The table lists the density of states near the Fermi level and defect formation energy of 11 nitrogen vacancies, calculated with PBE in SIESTA.

\begin{tabular}{lrrrr}
\hline
crystal & crystal structure & defect & DOS within 0.4 eV of the Fermi level (states/eV per atom) & defect formation energy (eV) \\
\hline
TiN & I4/mmm & N vacancy, +3.6\% biaxial strain in the (001) plane, cell of 31 atoms & 0.5 & -0.947 \\
ZrN & Cmcm & N vacancy, +2.25\% biaxial strain in the (10-10) plane, cell of 31 atoms & 0.3 & -0.168 \\
Ta2Nb2CN3 & P3m1 & N vacancy (site 1 of 3), cell of 31 atoms & 0.4 & 3.308 \\
Zr2Hf3N5 & R-3m & N vacancy (site 2 of 3), cell of 29 atoms & 0.3 & 3.550 \\
Hf2TiCN2 & P-3m1 & N vacancy, cell of 23 atoms & 0.3 & 3.328 \\
Zr2Hf2N3 & R3m & N vacancy (next to 6 Zr), cell of 27 atoms & 0.5 & 4.067 \\
TaNbN & P31m & N vacancy (site 1 of 2), cell of 26 atoms & 0.5 & 3.603 \\
RuWN2 & P3m1 & N vacancy (next to 1 Ru and 3 W), cell of 35 atoms & 0.6 & 1.140 \\
TaN & P-62m & N vacancy, cell of 35 atoms & 0.2 & 0.982 \\
Mn2HN & R-3m & N vacancy, cell of 27 atoms & 0.6 & 1.070 \\
Hf5CN4 & R-3m & N vacancy (site 1 of 2), cell of 29 atoms & 0.3 & 3.490 \\
\hline
\end{tabular}

In this set of crystals, the defect formation energy does not follow the density of states near the Fermi level in any clear way. For the 4 crystals that contain hafnium, the mean defect formation energy is 3.609 eV. For the remaining crystals it is 1.284 eV. The highest defect formation energy in the table is found for the N vacancy in Zr2Hf2N3, with 4.067 eV. The lowest defect formation energy is that of the N vacancy in TiN, with −0.947 eV. Energies are reported for neutral defects, with atoms added or removed relative to the pure elements.